## Table of minimum optical phonon frequency, density and maximum zone-centre phonon frequency without LO shift for crystals of two elements

This exercise uses calculated data for 15 crystals of two elements. The table gives minimum optical phonon frequency, density and maximum zone-centre phonon frequency without LO shift, obtained with SevenNet-l3i5+D3(BJ) in SevenNet 0.13.0. One column is not a calculated result. The mean atomic mass follows from the formula of each crystal.

```
crystal  structure  min. optical phonon at Γ (cm⁻¹)  mean atomic mass (u)  density (g/cm³)  max. phonon at Γ, no LO shift (cm⁻¹)
InSe      P6_3/mmc                            16.91                  96.9             5.38                                 214.8
Sn3N4       P6_3/m                            57.34                  58.9             5.75                                 729.7
PtS2     CdI2 type                           241.19                  86.4             8.12                                 300.9
SiI3          C2/m                            20.36                 102.2             4.20                                 513.6
Bi2Te3        R-3m                            38.31                 160.2             7.93                                 139.0
SiBr3         C2/m                            20.48                  66.9             3.30                                 537.5
Sb2Te3        Pnma                            15.52                 125.3             6.58                                 152.0
GaSe           R3m                            46.36                  74.3             5.03                                 285.7
GeO2        P3_121                           117.25                  34.9             4.21                                 879.5
K3Bi         Fm-3m                            64.68                  81.6             3.48                                 113.0
NaN3          R-3m                           145.74                  16.3             1.86                                2210.6
InN       wurtzite                            84.71                  64.4             6.78                                 566.8
SiO2        P3_121                           128.13                  20.0             2.64                                1123.2
Al2O3          R3m                           220.41                  20.4             3.71                                 833.9
GaAs      wurtzite                            58.92                  72.3             5.25                                 229.1
```

Compare any two crystals in the table. In most cases, the one with the higher maximum zone-centre phonon frequency without LO shift has the lower mean atomic mass. SiI3 and K3Bi run against this tendency. Although SiI3 has the higher maximum zone-centre phonon frequency without LO shift (513.6 cm⁻¹, compared with 113.0 cm⁻¹ for K3Bi), its mean atomic mass of 102.2 u is higher than the 81.6 u of K3Bi. The mean maximum zone-centre phonon frequency without LO shift depends on the group. It is 1169.0 cm⁻¹ for the 3 crystals that contain nitrogen. It is 443.5 cm⁻¹ for those that do not. The highest maximum zone-centre phonon frequency without LO shift in the table belongs to NaN3, at 2210.6 cm⁻¹. The lowest belongs to K3Bi, at 113.0 cm⁻¹.